The table lists the band gap and volume per atom of 11 crystals of space group P-3m1, calculated with PBE in Quantum ESPRESSO 7.5.

| crystal | band gap (eV) | volume per atom (Å³) |
|---|---|---|
| Na2LiF3 | 6.6 | 11.51 |
| Y2SO2 | 3.0 | 16.59 |
| Mg2ZnS3 | 1.6 | 17.46 |
| Rb2PdC2 | 1.5 | 27.30 |
| SrMg2Sb2 | 1.0 | 30.65 |
| YSc3Al2N6 | 0.2 | 10.99 |
| Sn3Te2S | 0.0 | 29.84 |
| ZrTiVN3 | 0.0 | 10.13 |
| MnCuTe2 | 0.0 | 22.10 |
| LiMg2Ag3 | 0.0 | 17.78 |
| AlCoCu2 | 0.0 | 12.47 |

Band gap and volume per atom appear unrelated in these data. Measured volumes are usually slightly smaller than those from PBE, so the calculated densities are slightly too low.